Volume per atom, transverse speed of sound and shear modulus for a set of crystals that contain platinum

This table gives the volume per atom, transverse speed of sound and shear modulus for 17 crystals that contain platinum. The values come from calculations with SevenNet-l3i5, done in SevenNet.

| crystal | structure | volume per atom (Å³) | transverse speed of sound (km/s) | shear modulus (GPa) |
|---|---|---|---|---|
| PtSn3Se2S6 | C2 | 24.17 | 1.9 | 17.71 |
| PdPtTe2 | P-3m1 | 22.34 | 1.1 | 11.48 |
| InPtRuSb | Cm | 19.65 | 1.5 | 25.25 |
| CuPtSb | half-Heusler | 19.04 | 0.6 | 3.94 |
| LaPt2Si2 | I4/mmm | 18.56 | 1.8 | 35.80 |
| GaPt3 | Cu3Au type | 15.36 | 1.9 | 60.87 |
| MnPt3 | Cu3Au type | 15.22 | 2.2 | 83.71 |
| MnFePt6 | Fm-3m | 15.08 | 2.3 | 91.00 |
| NiPtRu2Si8 | R3m | 14.82 | 1.7 | 18.53 |
| Pd2PtRuSi4 | Pm | 14.78 | 2.3 | 45.27 |
| Al5Ni2Cu2Pt | P3m1 | 14.42 | 2.4 | 36.94 |
| PtRu5 | R32 | 14.23 | 2.3 | 71.63 |
| Fe7Pd6Pt | P4/mmm | 14.06 | 2.2 | 49.29 |
| CoPtSi | P6_3/mmc | 12.64 | 2.1 | 54.17 |
| Fe3CoNi5Pt3 | Pmm2 | 12.49 | 2.4 | 67.89 |
| Mn3Ni7PdPt | Pmmm | 12.16 | 2.6 | 68.21 |
| MnNi9Pt2 | P-3m1 | 11.75 | 2.5 | 70.90 |

The transverse speed of sound of Mn3Ni7PdPt is 2.6 km/s, the highest in the table. The transverse speed of sound of CuPtSb is 0.6 km/s, the lowest. Most crystals with a higher transverse speed of sound have a smaller volume per atom. The rule is not strict. MnFePt6 and CoPtSi go against this tendency. The transverse speed of sound of MnFePt6 is higher, 2.3 km/s against 2.1 km/s. Yet its volume per atom is larger, 15.08 Å³ against 12.64 Å³. The tendency also fails for PtSn3Se2S6 and CuPtSb. Of the two, PtSn3Se2S6 has the higher transverse speed of sound, 1.9 km/s against 0.6 km/s. Even so, its volume per atom of 24.17 Å³ is larger than the value of 19.04 Å³ for CuPtSb. The transverse speed of sound averages 2.4 km/s over the 4 crystals that contain manganese. Over the rest it averages 1.9 km/s.